Computed formation energy, density and lattice parameter a for crystals of the WC type

Calculations with SCAN in GPAW supply the formation energy, density and lattice parameter a of 9 crystals of the WC type, which the following table sets side by side. The formula alone fixes the mean atomic mass, so this column is not a computed result.

| crystal | formation energy (eV/atom) | density (g/cm³) | mean atomic mass (u) | a (Å) |
|---|---|---|---|---|
| MgAl | 0.04 | 2.22 | 25.6 | 3.0303 |
| NbP | -1.07 | 6.48 | 61.9 | 3.3232 |
| MoP | -0.66 | 7.35 | 63.5 | 3.2262 |
| LiIr | -0.31 | 12.81 | 99.6 | 2.6138 |
| RhRu | 0.04 | 12.49 | 102.0 | 2.7007 |
| TaP | -0.96 | 11.29 | 106.0 | 3.3002 |
| WP | -0.32 | 12.49 | 107.4 | 3.2162 |
| CuIr | 0.13 | 16.48 | 127.9 | 2.6359 |
| IrRu | -0.04 | 17.95 | 146.6 | 2.6992 |

The table shows an opposing tendency: a higher formation energy usually goes with a smaller lattice parameter a. The trend does not hold for MgAl and LiIr. The formation energy of MgAl (0.04 eV/atom) exceeds that of LiIr (-0.31 eV/atom), while the lattice parameter a of MgAl (3.0303 Å) is larger than the 2.6138 Å of LiIr.

No crystal here has a lattice parameter a above that of NbP, 3.3232 Å, and none falls below that of LiIr, 2.6138 Å. The 4 crystals that contain phosphorus have a mean lattice parameter a of 3.2664 Å, while the others average 2.7360 Å.